Numerical experiment: mean nearest-neighbour distance and minimum direct gap of crystals of three elements

Recorded below are the mean nearest-neighbour distance and minimum direct gap of 11 crystals of three elements. Every value was calculated with PBE using GPAW.

```json
[
  {"crystal": "Mg3HgF8 (Pmmm)", "mean nearest-neighbour distance (Å)": 2.04, "minimum direct gap (eV)": 3.14},
  {"crystal": "Ga3AlAs4 (Pm)", "mean nearest-neighbour distance (Å)": 2.49, "minimum direct gap (eV)": 0.44},
  {"crystal": "ZnCd3S4 (P-43m)", "mean nearest-neighbour distance (Å)": 2.45, "minimum direct gap (eV)": 1.21},
  {"crystal": "Rb3PBr6 (Fm-3m)", "mean nearest-neighbour distance (Å)": 2.96, "minimum direct gap (eV)": 2.54},
  {"crystal": "NbAlFe2 (Heusler)", "mean nearest-neighbour distance (Å)": 2.56, "minimum direct gap (eV)": 0.31},
  {"crystal": "Al2BAs3 (P3m1)", "mean nearest-neighbour distance (Å)": 2.29, "minimum direct gap (eV)": 0.32},
  {"crystal": "AlGa2As3 (P6_3mc)", "mean nearest-neighbour distance (Å)": 2.49, "minimum direct gap (eV)": 0.51},
  {"crystal": "MgZn2N2 (P-3m1)", "mean nearest-neighbour distance (Å)": 2.10, "minimum direct gap (eV)": 0.19},
  {"crystal": "VAlO4 (I-4m2)", "mean nearest-neighbour distance (Å)": 1.89, "minimum direct gap (eV)": 0.75},
  {"crystal": "Lu3InO6 (Pm)", "mean nearest-neighbour distance (Å)": 2.16, "minimum direct gap (eV)": 2.08},
  {"crystal": "CsLaCl4 (R-3m)", "mean nearest-neighbour distance (Å)": 2.97, "minimum direct gap (eV)": 4.02}
]
```

No clear relation between the mean nearest-neighbour distance and the minimum direct gap appears in this table. For the 5 crystals that contain aluminium, the mean minimum direct gap comes to 0.47 eV. The remaining crystals average 2.20 eV.